The following table gives calculated mean nearest-neighbour distance and degree of spin polarisation near the Fermi level for 6 crystals that contain oxygen. The calculations used PBEsol as implemented in VASP.

```
crystal,structure,mean nearest-neighbour distance (Å),degree of spin polarisation (%)
FeHO2,Cmcm,1.563,17.5
Sr2VPO6,P4/mmm,1.985,47.2
InFe2O4,R-3m,1.998,86.9
ErTaS2O2,R-3m,2.263,89.4
Er2BiO2,I4/mmm,2.470,95.4
Sr2CoWO6,I4/m,2.071,99.1
```

Crystals with a larger mean nearest-neighbour distance generally have a higher degree of spin polarisation near the Fermi level as well. One departure from the trend concerns ErTaS2O2 and Sr2CoWO6. The mean nearest-neighbour distance is 2.263 Å for ErTaS2O2 and 2.071 Å for Sr2CoWO6, while the degree of spin polarisation near the Fermi level is 89.4 % and 99.1 % respectively, so the degree of spin polarisation near the Fermi level of ErTaS2O2 is lower.